## Table of band gap, lattice parameter b and lattice parameter c for crystals of space group Pm that contain phosphorus

These are calculated values, not measured ones: band gap, lattice parameter b and lattice parameter c for 10 crystals of space group Pm that contain phosphorus, computed with LDA using GPAW.

```
crystal	band gap (eV)	b (Å)	c (Å)
Ga2Sb2As3P	0.606	3.879	9.87
AlGa3As2P2	0.981	3.902	6.75
Al3InP4	1.423	3.902	6.75
Al3GaAs2P2	1.399	3.904	6.76
Al3SbAs3P	0.000	3.930	6.89
Al3GaAs3P	1.140	3.941	6.82
Al3InAs3P	1.015	4.004	6.94
Al4SbAs2P	0.643	4.031	8.07
GaIn3SbAs2P	0.000	4.212	8.47
In4SbAs2P	0.000	4.287	8.60
```

There is a tendency for the lattice parameter c to be smaller where the band gap is larger. The trend breaks for Ga2Sb2As3P and Al3SbAs3P. Although Ga2Sb2As3P has the larger band gap of the two (0.606 eV and 0.000 eV), its lattice parameter c is larger, at 9.87 Å against 6.89 Å. The trend also fails for Al3GaAs3P and AlGa3As2P2. For Al3GaAs3P the band gap is 1.140 eV, against 0.981 eV for AlGa3As2P2, so its band gap is larger. Its lattice parameter c, however, is larger: 6.82 Å compared with 6.75 Å. The mean band gap is 0.250 eV among the 5 crystals that contain antimony and 1.192 eV among the others.